Density of states near the Fermi level, volume per atom and density of crystals of space group Cmmm

For 13 crystals of space group Cmmm we have calculated the density of states near the Fermi level, volume per atom and density with SCAN, using VASP 6.6.1, and the results are collected in the following table. The mean atomic mass in the table is not a result of the calculations. It follows directly from the formula.

| crystal | mean atomic mass (u) | DOS within 0.2 eV of the Fermi level (states/eV per atom) | volume per atom (Å³) | density (g/cm³) |
|---|---|---|---|---|
| AlWO4 | 46 | 0.145 | 9.828 | 7.74 |
| TiAl6W | 49 | 0.210 | 15.018 | 5.44 |
| TiAl6Mo | 38 | 0.215 | 15.082 | 4.21 |
| TiTaAl6 | 49 | 0.282 | 15.548 | 5.22 |
| TiNbAl6 | 38 | 0.301 | 15.652 | 4.01 |
| Ag2PbPBr | 107 | 0.303 | 24.940 | 7.11 |
| FeCo | 57 | 0.485 | 11.197 | 8.51 |
| FeCo3 | 58 | 0.548 | 10.957 | 8.81 |
| TiSi | 38 | 0.551 | 14.573 | 4.33 |
| NbMo | 94 | 0.599 | 16.724 | 9.38 |
| NbW | 138 | 0.607 | 16.511 | 13.92 |
| TaW | 182 | 0.679 | 16.355 | 18.52 |
| NbAg | 100 | 0.708 | 17.427 | 9.57 |

The density of states near the Fermi level spans a range from 0.145 states/eV per atom for AlWO4 up to 0.708 states/eV per atom for NbAg. As a broad tendency, the crystals with the higher density of states near the Fermi level are also those with the higher density, but the tendency admits exceptions. One departure from the rule is found in TiNbAl6, whose density of states near the Fermi level of 0.301 states/eV per atom is higher than the 0.145 states/eV per atom of AlWO4, while its density of 4.01 g/cm³ is lower than the 7.74 g/cm³ of AlWO4.